The following table gives effective electron mass and band gap for 7 crystals of space group I-42d. These are calculated values, obtained with VASP at the r2SCAN+rVV10 level. Relaxed structures from PBEsol served as the starting point for these calculations.

```
crystal  electron mass (mₑ)  band gap (eV)
AlAgTe2                0.13           1.66
MgGeP2                 0.35           1.64
ZnGeP2                 0.36           1.37
CdGeP2                 0.10           1.28
GaAlSb2                0.15           1.09
GaAgTe2                0.07           0.72
AgInTe2                0.06           0.52
```

The largest band gap belongs to AlAgTe2 (1.66 eV) and the smallest to AgInTe2 (0.52 eV). On the whole, crystals with a larger band gap also have a larger effective electron mass. This does not hold for every pair. AlAgTe2 has the larger band gap (1.66 eV against 1.37 eV for ZnGeP2), yet its effective electron mass is smaller: 0.13 mₑ against 0.36 mₑ. A similar band gap does not guarantee a similar effective electron mass. AlAgTe2 (1.66 eV) and MgGeP2 (1.64 eV) have effective electron masses of 0.13 mₑ and 0.35 mₑ respectively.